Crystals that contain copper and their calculated Fermi velocity and density of states near the Fermi level

For 6 crystals that contain copper, the table gives the Fermi velocity and density of states near the Fermi level. These are calculated values, obtained with BLYP in VASP 6.6.1. We did not relax the structures with the same method: that step had already been done with PBE. The mean atomic mass is fixed by the composition, so it is given here without any calculation.

<table>
<tr><th>crystal</th><th>mean Fermi velocity (×10⁵ m/s)</th><th>mean atomic mass (u)</th><th>DOS within 0.2 eV of the Fermi level (states/eV per atom)</th></tr>
<tr><td>CuHg2Ru (P4/mmm)</td><td>3.87</td><td>141.4</td><td>0.8</td></tr>
<tr><td>NiCuHg2 (P4/mmm)</td><td>6.58</td><td>130.9</td><td>0.5</td></tr>
<tr><td>CuPt (R-3m)</td><td>7.67</td><td>129.3</td><td>0.4</td></tr>
<tr><td>CoCuHg2 (P4/mmm)</td><td>2.94</td><td>130.9</td><td>1.0</td></tr>
<tr><td>CuHg2Ir (P4/mmm)</td><td>6.43</td><td>164.2</td><td>0.4</td></tr>
<tr><td>TiCu (P4/nmm)</td><td>3.82</td><td>55.7</td><td>0.6</td></tr>
</table>

If we compare two crystals, the one with the higher Fermi velocity will in most cases have the lower density of states near the Fermi level. One exception: CuHg2Ru has a higher Fermi velocity than TiCu (3.87 ×10⁵ m/s against 3.82 ×10⁵ m/s), while its density of states near the Fermi level is higher (0.8 states/eV per atom against 0.6 states/eV per atom).